## Crystals of three elements: band gap and effective hole mass

We calculated the band gap and effective hole mass for 13 crystals of three elements with HSE06 in VASP, and the results are listed below. Keep in mind that the structures were first relaxed with r2SCAN, and only then were the values calculated with another method.

```json
[
  {"crystal": "NbGaPt (half-Heusler)", "band gap (eV)": 1.1, "hole mass (mₑ)": 0.24},
  {"crystal": "B2PN (Pmc2_1)", "band gap (eV)": 1.9, "hole mass (mₑ)": 0.33},
  {"crystal": "Y2ScN3 (Immm)", "band gap (eV)": 1.0, "hole mass (mₑ)": 0.36},
  {"crystal": "LiTaO2 (P6_3/mmc)", "band gap (eV)": 2.7, "hole mass (mₑ)": 0.63},
  {"crystal": "Al2CO (P-4m2)", "band gap (eV)": 1.9, "hole mass (mₑ)": 0.66},
  {"crystal": "Ca3SiS (Imma)", "band gap (eV)": 1.1, "hole mass (mₑ)": 0.67},
  {"crystal": "Pb2TeO5 (C2/m)", "band gap (eV)": 2.7, "hole mass (mₑ)": 1.34},
  {"crystal": "Al2CO (I-42d)", "band gap (eV)": 2.9, "hole mass (mₑ)": 1.22},
  {"crystal": "Al2CO (R-3m)", "band gap (eV)": 1.8, "hole mass (mₑ)": 0.62},
  {"crystal": "BSi2As (I-42d)", "band gap (eV)": 0.7, "hole mass (mₑ)": 0.25},
  {"crystal": "B5As4P (R3m)", "band gap (eV)": 1.8, "hole mass (mₑ)": 0.24},
  {"crystal": "Al2TeC (I-42d)", "band gap (eV)": 1.4, "hole mass (mₑ)": 0.42},
  {"crystal": "Ca3SiO (Imma)", "band gap (eV)": 0.6, "hole mass (mₑ)": 0.13}
]
```

- The largest effective hole mass belongs to Pb2TeO5 (1.34 mₑ), and the smallest to Ca3SiO (0.13 mₑ).
- As a general tendency, the band gap is larger where the effective hole mass is larger.
- The trend is not followed by Ca3SiS and B2PN. The effective hole mass of Ca3SiS is larger (0.67 mₑ, against 0.33 mₑ for B2PN), while the band gap of Ca3SiS, at 1.1 eV, is smaller than the 1.9 eV of B2PN.